**Worked example: shear modulus, elastic constant C33 and density of states near the Fermi level of crystals of space group P4/mmm**

We start from a table of 17 crystals of space group P4/mmm. For each one it gives the shear modulus, elastic constant C33 and density of states near the Fermi level, as calculated with PBEsol in the unnamed plane-wave code.

| crystal | shear modulus (GPa) | C33 (GPa) | DOS within 0.2 eV of the Fermi level (states/eV per atom) |
|---|---|---|---|
| La2CuAu | 20 | 74.06 | 0.968 |
| MgZn2Cu | 34 | 80.76 | 0.246 |
| SrZn2Ag | 18 | 87.27 | 0.529 |
| Zr3AlIn2 | 55 | 158.78 | 0.753 |
| Ti3Zn2W | 61 | 170.60 | 0.793 |
| Ti3Al2W | 66 | 185.32 | 0.666 |
| AgPd | 51 | 197.47 | 0.436 |
| NbCu2Ir | 53 | 226.20 | 0.954 |
| TiTaNbAl5 | 76 | 231.62 | 0.360 |
| Ta2Al5Rh | 79 | 234.69 | 0.570 |
| PdRuSi2 | 58 | 241.93 | 0.426 |
| Al4Ni3Ru | 97 | 263.59 | 0.357 |
| ZrVSiC | 89 | 294.19 | 0.582 |
| FeNi | 103 | 340.86 | 0.635 |
| Ta2NbRu3 | 81 | 348.54 | 0.742 |
| ZrHfAsC | 107 | 413.50 | 0.323 |
| ZrNbMo2N4 | 88 | 685.03 | 0.633 |

- Looking down the density of states near the Fermi level column, the largest value belongs to La2CuAu (0.968 states/eV per atom) and the smallest to MgZn2Cu (0.246 states/eV per atom).
- Comparing the density of states near the Fermi level and the elastic constant C33 column, we find no clear trend between them.
- An almost equal density of states near the Fermi level does not guarantee a similar elastic constant C33. FeNi and ZrNbMo2N4 have densities of states near the Fermi level of 0.635 states/eV per atom and 0.633 states/eV per atom, yet elastic constants C33 of 340.86 GPa and 685.03 GPa.

Keep in mind that these calculations cannot show whether every crystal listed can actually be made, and some are known only on paper.